Listed below are 19 crystals of space group P3m1 with their volume per atom, density and formation energy, as calculated with r2SCAN+D3(BJ) in VASP. The mean atomic mass listed for each crystal followed from its formula and was not computed.

```
crystal     mean atomic mass (u)  volume per atom (Å³)  density (g/cm³)  formation energy (eV/atom)
AlGa2B3N6                     24                   9.9              4.0                     -0.3850
InB2PN2                       33                  10.1              5.3                     -0.4957
B8P3N5                        16                  10.4              2.5                     -0.4187
In3B5N8                       32                  11.3              4.7                      0.0799
In2B2PN3                      41                  13.2              5.1                      0.2612
ZnAu2SiH8                     41                  13.5              5.1                      0.4422
SrHg2SnO5                     76                  13.7              9.2                     -1.1360
Si5Ge4C3                      39                  16.8              3.8                      0.7443
Mo8TeSe3                      94                  17.2              9.1                      0.2625
SiSnS4                        46                  20.5              3.7                     -0.5694
Pt2TeSeS2                    110                  20.7              8.9                      0.0503
NbW3Te4S4                    107                  21.6              8.2                     -0.5604
Sc8TeSe3                      60                  23.1              4.3                     -1.0554
Zr2Sn2SeS7                    60                  23.3              4.3                     -1.2014
Ge11Sn                        76                  23.6              5.4                      0.0269
Ge3Sn                         84                  25.5              5.5                      0.0594
Hf2TeSe3                     120                  26.5              7.5                     -1.2235
HfTeSe                       128                  27.9              7.6                     -1.2673
Bi8TeSe3                     170                  31.8              8.9                     -0.1575
```

The crystals with the higher density generally also had the higher mean atomic mass. The tendency did not hold for SrHg2SnO5 and Hf2TeSe3. With a higher density (9.2 g/cm³ against 7.5 g/cm³), SrHg2SnO5 nevertheless had the lower mean atomic mass of the two (76 u against 120 u).

Although its atoms were heavier, Hf2TeSe3 was less dense than SrHg2SnO5, because its volume per atom was larger: 26.5 Å³ against 13.7 Å³. SrHg2SnO5 showed the highest density in the table (9.2 g/cm³), while the lowest density, 2.5 g/cm³, was found for B8P3N5. The 7 crystals that contain tellurium had a mean density of 7.8 g/cm³, the others a mean of 4.9 g/cm³.